Computed shortest interatomic distance and volume per atom of crystals of two elements

We compute the shortest interatomic distance and volume per atom of 7 crystals of two elements with r2SCAN, using the unnamed plane-wave code, and collect the results in the table. The column for mean atomic mass follows directly from each formula and involves no calculation of the crystal.

| crystal | structure | mean atomic mass (u) | shortest distance (Å) | volume per atom (Å³) |
|---|---|---|---|---|
| KCl | rock salt | 37.3 | 3.15 | 31.1 |
| MgSe | rock salt | 51.6 | 2.74 | 20.5 |
| PtS | NiAs type | 113.6 | 2.55 | 16.6 |
| Al2Cu | I4/mcm | 39.2 | 2.40 | 14.4 |
| TeO2 | fluorite | 53.2 | 2.31 | 12.7 |
| InN | wurtzite | 64.4 | 2.16 | 15.6 |
| HfO2 | P2_1/c | 70.2 | 2.04 | 11.5 |

The shortest interatomic distance ranges from 2.04 Å for HfO2 to 3.15 Å for KCl. Where the volume per atom is larger, the shortest interatomic distance is usually larger too. InN and Al2Cu run against this tendency: InN has the larger volume per atom of the two (15.6 Å³ against 14.4 Å³), yet its shortest interatomic distance, 2.16 Å, is smaller than that of Al2Cu, 2.40 Å.